Computed mean nearest-neighbour distance and surface energy for films that contain molybdenum

Below are 9 films that contain molybdenum with their mean nearest-neighbour distance and surface energy, each calculated with PBE using the unnamed plane-wave code.

```
crystal        crystal structure    film  mean nearest-neighbour distance (Å)  surface energy (J/m²)
TaWMo2(010)                 Cmm2  11.4 Å                               2.7182                   2.83
WMo(001)                    Imma  13.5 Å                               2.6925                   3.03
TiNbMo2(010)                Imm2   4.5 Å                               2.5795                   2.36
VNi4Mo(110)                 C2/m   4.9 Å                               2.4087                   2.83
Ta3Mo3N4(110)               P4mm   4.3 Å                               2.1054                   1.92
WMoN2(100)                  Imm2   5.7 Å                               2.0904                   1.76
MoN(10-10)              P6_3/mmc   5.0 Å                               2.0773                   1.81
In2MoO6(001)            P4_2/mnm   4.8 Å                               1.9776                   1.30
MoSiC2(11-20)               P3m1   6.2 Å                               1.8830                   1.86
```

On the whole, a higher surface energy goes with a larger mean nearest-neighbour distance, but not in every case. Compare MoSiC2(11-20) and WMoN2(100). The surface energy is higher for MoSiC2(11-20) (1.86 J/m² against 1.76 J/m²), but the mean nearest-neighbour distance of MoSiC2(11-20) is smaller (1.8830 Å against 2.0904 Å), contrary to the trend. In this table, TaWMo2(010) has the largest mean nearest-neighbour distance, at 2.7182 Å, and MoSiC2(11-20) the smallest, at 1.8830 Å.